This table presents the effective hole mass, effective electron mass and minimum direct gap of 12 crystals of three elements. The values were computed with optB88-vdW using SIESTA 5.4.2. The atomic positions and cell shapes had been optimized beforehand with PBE+D3(BJ).

| crystal | hole mass (mₑ) | electron mass (mₑ) | minimum direct gap (eV) |
|---|---|---|---|
| GaInSe2 (R3m) | 0.1 | 0.068 | 0.3 |
| GaInSe2 (P6_3mc) | 0.1 | 0.072 | 0.4 |
| In3Se2S (Cm) | 0.2 | 0.085 | 0.4 |
| Sn5Se3S7 (P3m1) | 0.6 | 0.349 | 0.9 |
| MoSeS (P-6m2) | 0.8 | 0.662 | 1.0 |
| HfSnSe4 (P-3m1) | 0.5 | 0.373 | 1.0 |
| Ga2SeS (P-6m2) | 0.3 | 0.149 | 1.0 |
| W2TeSe3 (P3m1) | 0.9 | 0.460 | 1.2 |
| Hf2SeS3 (P3m1) | 0.3 | 0.538 | 1.4 |
| SiGeN2 (P3m1) | 0.5 | 0.530 | 1.5 |
| WSeS (P-3m1) | 0.7 | 0.517 | 1.7 |
| AlB7N8 (P-6m2) | 1.3 | 0.690 | 2.7 |

Of all the entries, AlB7N8 shows the largest minimum direct gap (2.7 eV) and GaInSe2 (R3m) the smallest (0.3 eV). A larger effective electron mass is usually accompanied by a larger minimum direct gap in this table. An exception is MoSeS compared with WSeS. Its effective electron mass is larger: 0.662 mₑ versus 0.517 mₑ. Its minimum direct gap is smaller: 1.0 eV versus 1.7 eV. For the 3 crystals that contain indium, the minimum direct gap averages 0.4 eV. The other crystals have a mean value of 1.4 eV.